# Calculated band gap and formation energy for crystals that contain zinc

What follows are calculated band gap and formation energy for 12 crystals that contain zinc. I did the calculations in VASP 6.6.1 at the r2SCAN level. Keep in mind that the mean atomic mass is not a computed result. It is fixed by the composition.

```json
[
  {"crystal": "La2ZnNiO6 (R-3)", "band gap (eV)": 1.188, "mean atomic mass (u)": 49.79, "formation energy (eV/atom)": -2.592},
  {"crystal": "ZrZnO3 (I4/mcm)", "band gap (eV)": 1.090, "mean atomic mass (u)": 40.92, "formation energy (eV/atom)": -2.469},
  {"crystal": "Mg5ZnSe6 (Cmmm)", "band gap (eV)": 1.141, "mean atomic mass (u)": 55.06, "formation energy (eV/atom)": -1.299},
  {"crystal": "La2Zn6SiPb3 (P-6m2)", "band gap (eV)": 0.000, "mean atomic mass (u)": 109.98, "formation energy (eV/atom)": -0.057},
  {"crystal": "MgZn2Se3 (P-3m1)", "band gap (eV)": 0.254, "mean atomic mass (u)": 65.33, "formation energy (eV/atom)": -0.824},
  {"crystal": "MgZnFe2F10 (C2)", "band gap (eV)": 2.040, "mean atomic mass (u)": 27.95, "formation energy (eV/atom)": -2.812},
  {"crystal": "Zn3CdSeS3 (R3m)", "band gap (eV)": 2.008, "mean atomic mass (u)": 60.46, "formation energy (eV/atom)": -0.885},
  {"crystal": "Zn2Cd3HgTe6 (Cm)", "band gap (eV)": 0.820, "mean atomic mass (u)": 119.51, "formation energy (eV/atom)": -0.483},
  {"crystal": "LiZnP (half-Heusler)", "band gap (eV)": 1.580, "mean atomic mass (u)": 34.43, "formation energy (eV/atom)": -0.667},
  {"crystal": "MgZnSe2 (R-3m)", "band gap (eV)": 0.851, "mean atomic mass (u)": 61.91, "formation energy (eV/atom)": -0.974},
  {"crystal": "ZnAu2SnSe4 (I-42m)", "band gap (eV)": 0.000, "mean atomic mass (u)": 111.74, "formation energy (eV/atom)": -0.274},
  {"crystal": "ZnP3 (R-3m)", "band gap (eV)": 0.000, "mean atomic mass (u)": 39.58, "formation energy (eV/atom)": 0.043}
]
```

The formation energy of MgZnFe2F10 is -2.812 eV/atom and that of Zn3CdSeS3 is -0.885 eV/atom, even though their band gaps are nearly equal (2.040 eV and 2.008 eV). Where the band gap is larger, the formation energy is mostly lower. An exception I noticed is Zn3CdSeS3: its band gap of 2.008 eV is above the 1.090 eV of ZrZnO3, but its formation energy, -0.885 eV/atom, is higher than the -2.469 eV/atom I get for ZrZnO3. LiZnP is another exception: its band gap is larger than that of MgZnSe2 (1.580 eV against 0.851 eV), yet its formation energy is higher (-0.667 eV/atom against -0.974 eV/atom).